**Distance to the site's neighbours and change in volume per atom for a set of point defects in crystals that contain zinc**

Calculations with PET-MAD-S 1.6 in UPET gave the distance to the site's neighbours and change in volume per atom of 12 point defects in crystals that contain zinc, which are listed here.

```
crystal      crystal structure                                                              defect  mean distance to neighbours (Å)  change in volume (%)
Li2ZnGe                  F-43m                                          In-doped, cell of 32 atoms                            2.785                 4.199
ZnO                   wurtzite                                                              25% Ga                            1.954                 3.123
Li4Zn4As3P               P-43m                                          Cd-doped, cell of 24 atoms                            2.638                 2.648
MgZn2O3                  I-4m2  Y-doped, −2.4% biaxial strain in the (001) plane, cell of 30 atoms                            2.126                 1.667
Zn8Ag5                   I-43m                                          Cd-doped, cell of 26 atoms                            2.906                 1.583
ZnHg3Te4                 P-43m                                           I-doped, cell of 32 atoms                            3.113                 1.254
ZnGeAs2                  I-42d                                          In-doped, cell of 40 atoms                            2.596                 0.950
Zn2TeSe                  P-4m2                                          Bi-doped, cell of 32 atoms                            2.615                 0.704
Ba3Zn2Au2P4              P-3m1                                          Ga-doped, cell of 44 atoms                            2.503                 0.216
TaZnB4                    Pmmm                                                             12.5% C                            1.687                -0.681
MgZn2CdS4                 P3m1                                          Ga-doped, cell of 32 atoms                            2.319                -1.254
ZnSnSb2                  I-42d                                                              25% Al                            2.681                -2.535
```

Within this set, the distance to the site's neighbours does not follow the change in volume per atom in any clear way. The largest change in volume per atom in the table belongs to In-doped Li2ZnGe, at 4.199 %. The smallest change in volume per atom belongs to ZnSnSb2 with 25% Al, at -2.535 %.